Worked example: minimum direct gap, electron affinity, surface energy and ionisation energy of films with (001) faces

In the table that follows, each of 11 films with (001) faces is listed with its minimum direct gap, electron affinity, surface energy and ionisation energy, as calculated in VASP with PBEsol.

```
crystal          crystal structure    film  minimum direct gap (eV)  electron affinity (eV)  surface energy (J/m²)  ionisation energy (eV)
BaCl2(001)                    Pnma  18.7 Å                     5.02                     1.5                    0.3                     6.6
PtI2(001)                   P2_1/c  13.6 Å                     0.70                     5.2                    0.5                     5.8
YWN3(001)                     C2/c   8.7 Å                     1.59                     4.0                    1.7                     5.6
Li4NF(001)                  I4_1/a   4.9 Å                     0.83                     1.7                    0.8                     2.5
BaTiAg2Se4(001)               I222   8.4 Å                     1.21                     4.4                    0.2                     5.5
CsI3(001)                     Pnma  10.1 Å                     1.92                     4.0                    0.1                     5.9
HfTiO4(001)                   P2_1  15.1 Å                     2.56                     1.9                    2.5                     4.4
ZrTiO4(001)                   P2_1  10.1 Å                     2.67                     1.7                    2.3                     4.3
RbTcO4(001)                 I4_1/a   9.8 Å                     3.61                     3.9                    0.1                     7.5
TaCuS3(001)                   Pnma   5.8 Å                     0.35                     5.1                    0.2                     5.4
Ca2VN3(001)                   C2/c  17.2 Å                     1.57                     3.0                    1.1                     4.5
```

The minimum direct gap and the electron affinity tend to move in opposite directions: where the minimum direct gap is larger, the electron affinity is usually smaller. A case that runs against it is CsI3(001), whose minimum direct gap of 1.92 eV exceeds the 0.83 eV of Li4NF(001), while its electron affinity of 4.0 eV is larger than the value for Li4NF(001), 1.7 eV. Of all the crystals in the table, BaCl2(001) has the largest minimum direct gap, 5.02 eV, and TaCuS3(001) the smallest, 0.35 eV.